I ran PET-OMat-S calculations in UPET 0.3.1 for 9 crystals that contain gallium, and the table gives the resulting volume per atom, elastic constant C13 and elastic constant C33.

| crystal | structure | volume per atom (Å³) | C13 (GPa) | C33 (GPa) |
|---|---|---|---|---|
| GaInBi2 | P3m1 | 37.17 | 17.6 | 62.5 |
| Ti6GaSb | P-6m2 | 17.14 | 72.8 | 202.9 |
| YAl2Ga4AsN8 | I-4m2 | 12.74 | 115.4 | 193.9 |
| AlGa2AsN4 | P-42m | 12.46 | 113.0 | 187.1 |
| Li4GaNi5 | P4/m | 11.18 | 78.9 | 94.0 |
| GaBSbP3 | P3m1 | 19.98 | 17.1 | 74.4 |
| GaTlAsP | P3m1 | 26.15 | 27.6 | 112.7 |
| LaTiGa4 | P6/mmm | 19.62 | 61.5 | 94.9 |
| YAl2Ga4SbN8 | I-4m2 | 13.09 | 110.0 | 185.4 |

There was a general tendency for a larger volume per atom to go with a lower elastic constant C13. YAl2Ga4AsN8 and Li4GaNi5 did not fit this. The volume per atom of YAl2Ga4AsN8 was larger (12.74 Å³ against 11.18 Å³), but its elastic constant C13 was higher, 115.4 GPa against 78.9 GPa. The elastic constant C13 ranged from 17.1 GPa for GaBSbP3 up to 115.4 GPa for YAl2Ga4AsN8. I split the table into the 3 crystals that contain aluminium and the remainder. The mean elastic constant C13 was 112.8 GPa for the first group and 45.9 GPa for the second. A close pair in volume per atom was GaBSbP3 and LaTiGa4, at 19.98 Å³ and 19.62 Å³. Their elastic constant C13 was not close at all: 17.1 GPa and 61.5 GPa.